## Calculated mean nearest-neighbour distance, formation energy and density for crystals of space group R-3m

This table gives calculated values of the mean nearest-neighbour distance, formation energy and density for 9 crystals of space group R-3m, obtained with PET-OMat-S in UPET 0.3.1. The mean atomic mass follows from the formula of each crystal and therefore does not depend on the calculations.

```
crystal  mean nearest-neighbour distance (Å)  mean atomic mass (u)  formation energy (eV/atom)  density (g/cm³)
LiAlS2                                 2.479                  24.5                       -1.23              2.5
Ca2N                                   2.435                  31.4                       -0.80              2.2
ScGaN2                                 2.190                  35.7                       -0.97              5.6
TiNbC2                                 2.201                  41.2                       -0.73              6.3
TiNb3N4                                2.189                  47.8                       -1.13              7.4
TiCu                                   2.696                  55.7                        0.09              6.4
FeRu                                   2.619                  78.5                        0.17             10.1
NaAuBr2                                2.948                  94.9                       -0.75              6.0
Cu3Pt                                  2.567                  96.4                       -0.07             12.3
```

The formation energy is highest for FeRu (0.17 eV/atom) and lowest for LiAlS2 (-1.23 eV/atom). Sorted by mean atomic mass, the crystals fall roughly into the same order by formation energy. A higher mean atomic mass usually comes with a higher formation energy.

The tendency does not hold for TiNb3N4 and Ca2N. The mean atomic mass of TiNb3N4, 47.8 u, is higher than that of Ca2N, 31.4 u, but its formation energy, -1.13 eV/atom, is lower than the -0.80 eV/atom of Ca2N. A further case is given by NaAuBr2, whose mean atomic mass is 94.9 u and thus higher than that of TiCu (55.7 u). Its formation energy, however, is lower: -0.75 eV/atom for NaAuBr2 against 0.09 eV/atom for TiCu. The mean formation energy is -0.97 eV/atom for the 3 crystals that contain nitrogen and -0.42 eV/atom for all others. With mean atomic masses of 94.9 u and 96.4 u, NaAuBr2 and Cu3Pt are almost equal in mean atomic mass. Their formation energies, -0.75 eV/atom and -0.07 eV/atom, are not.